Calculated formation energy, Fermi velocity and density of states near the Fermi level for crystals that contain platinum

This table lists the formation energy, Fermi velocity and density of states near the Fermi level of 12 crystals that contain platinum. The values were calculated with LDA in GPAW 26.7.0. Unlike the other values, the mean atomic mass is not a result of the calculations. It is taken from the formula.

```
crystal      structure  formation energy (eV/atom)  mean Fermi velocity (×10⁵ m/s)  DOS within 0.2 eV of the Fermi level (states/eV per atom)  mean atomic mass (u)
ScPt3       Cu3Au type                       -1.09                           4.083                                                      0.645                 157.5
LaHfPt2           Amm2                       -0.94                           4.384                                                      0.623                 176.9
PtRhSi    half-Heusler                       -0.80                           9.046                                                      0.322                 108.7
Al2Pt           I4/mmm                       -0.72                           9.673                                                      0.234                  83.0
SrHfPt2           Amm2                       -0.70                           4.596                                                      0.514                 164.1
LiZnPtSn         F-43m                       -0.54                           9.964                                                      0.257                  96.5
PtMo              Pmma                       -0.37                           3.758                                                      0.740                 145.5
PtGe2         fluorite                       -0.35                           7.413                                                      0.421                 113.4
PtBi         NiAs type                       -0.27                           9.051                                                      0.449                 202.0
InNiPt2           C2/m                       -0.21                           4.087                                                      0.726                 140.9
CdNiPt2           C2/m                       -0.12                           3.319                                                      0.979                 140.3
Ag3Pt       Cu3Au type                        0.01                           8.476                                                      0.340                 129.7
```

LiZnPtSn has a Fermi velocity of 9.964 ×10⁵ m/s. This is the highest Fermi velocity in the table. CdNiPt2 has the lowest Fermi velocity, at 3.319 ×10⁵ m/s. In most cases, a higher Fermi velocity goes with a lower density of states near the Fermi level. The trend does not hold for PtBi and Ag3Pt. PtBi has a Fermi velocity of 9.051 ×10⁵ m/s, while Ag3Pt has 8.476 ×10⁵ m/s. However, PtBi has a density of states near the Fermi level of 0.449 states/eV per atom, which is higher than the 0.340 states/eV per atom of Ag3Pt.